# Crystals of space group P1: mean nearest-neighbour distance, density and formation energy

Calculations with PBEsol in VASP 6.6.1 gave the mean nearest-neighbour distance, density and formation energy listed here for 14 crystals of space group P1. Unlike the other columns, the mean atomic mass follows directly from each formula.

| crystal | mean nearest-neighbour distance (Å) | density (g/cm³) | mean atomic mass (u) | formation energy (eV/atom) |
|---|---|---|---|---|
| MgTiS3 | 2.36 | 2.90 | 33.67 | −1.2777 |
| Mg3Ti2ZnSi2O12 | 1.78 | 3.68 | 24.11 | −2.7865 |
| Ga6In2SbAsP6 | 2.39 | 4.72 | 64.41 | −0.2840 |
| CuAg3Ge2S6 | 2.29 | 4.87 | 60.40 | −0.2480 |
| Si3Sn3C4 | 1.91 | 5.05 | 48.84 | 0.5663 |
| Ga6Sb2As3P | 2.44 | 5.29 | 76.47 | −0.2401 |
| InCuTeS | 2.40 | 5.65 | 84.51 | −0.3181 |
| La3Y3TaNbSe14 | 2.67 | 6.14 | 93.77 | −1.4809 |
| ZnBePb2As4 | 2.39 | 6.64 | 98.56 | 0.0312 |
| Hg2GeSnSb3P | 2.55 | 6.81 | 123.60 | 0.0743 |
| Sn5Pb3Te4Se2S2 | 2.92 | 7.01 | 121.73 | −0.3884 |
| Sn3Pb5Te4Se2S2 | 2.98 | 7.53 | 132.79 | −0.4098 |
| Ta3NbO10 | 1.89 | 7.87 | 56.84 | −2.8735 |
| ZrCdAu6Se4S2 | 2.46 | 8.93 | 126.10 | −0.2520 |

At 2.98 Å, the mean nearest-neighbour distance of Sn3Pb5Te4Se2S2 is the largest in the table. The smallest is that of Mg3Ti2ZnSi2O12, at 1.78 Å. A higher mean atomic mass is, as a rule, accompanied by a larger mean nearest-neighbour distance. ZnBePb2As4 departs from this pattern relative to Ga6Sb2As3P. Its mean atomic mass is higher, 98.56 u against 76.47 u, while its mean nearest-neighbour distance is smaller, 2.39 Å against 2.44 Å.